This memo covers 6 crystals of three elements. For each one the table gives the effective electron mass and mean nearest-neighbour distance, calculated with WC in GPAW.

```
crystal	structure	electron mass (mₑ)	mean nearest-neighbour distance (Å)
TiSi5N8	F-43m	1.4	1.854
SiGe6O8	F-43m	0.6	1.835
SiSn6O8	F-43m	0.4	1.946
SiPb6O8	F-43m	0.4	2.004
CsAlS2	Fd-3m	0.3	2.695
CaSnO3	cubic perovskite	0.2	2.174
```

TiSi5N8 has the largest effective electron mass in the table, at 1.4 mₑ, and CaSnO3 the smallest effective electron mass, at 0.2 mₑ. Effective electron mass and mean nearest-neighbour distance broadly move in opposite directions. Most crystals with a larger effective electron mass have a smaller mean nearest-neighbour distance. I find that TiSi5N8 and SiGe6O8 break the tendency. TiSi5N8 has the larger effective electron mass (1.4 mₑ to 0.6 mₑ), while its mean nearest-neighbour distance, 1.854 Å, is larger than that of SiGe6O8, 1.835 Å.